The change in volume per atom, maximum gap near the Fermi level and distance to the site's neighbours given here for 6 bismuth-doped crystals are calculated values (r2SCAN+D3(BJ), the unnamed code).

```
crystal       crystal structure                      defect  change in volume (%)  max. gap near the Fermi level (eV)  mean distance to neighbours (Å)
MoSeS                    P6_3mc  Bi-doped, cell of 24 atoms                   5.3                                 0.2                           2.6779
HfS2                  CdI2 type  Bi-doped, cell of 27 atoms                   2.7                                 0.2                           3.0258
In2S3                      R-3c  Bi-doped, cell of 40 atoms                   1.5                                 1.0                           2.7639
Mg2Cd3Te3Se2                 Cm  Bi-doped, cell of 30 atoms                   0.2                                 1.0                           2.8338
As2S3                    P2_1/c  Bi-doped, cell of 40 atoms                   0.9                                 2.0                           2.5828
Te6Br2O11                  Cmcm  Bi-doped, cell of 38 atoms                   0.9                                 3.3                           2.1936
```

With some exceptions, the crystals with a larger maximum gap near the Fermi level are those with a smaller distance to the site's neighbours. Compared with Bi-doped MoSeS, Bi-doped Mg2Cd3Te3Se2 has a larger maximum gap near the Fermi level (1.0 eV against 0.2 eV) and nevertheless a larger distance to the site's neighbours (2.8338 Å against 2.6779 Å).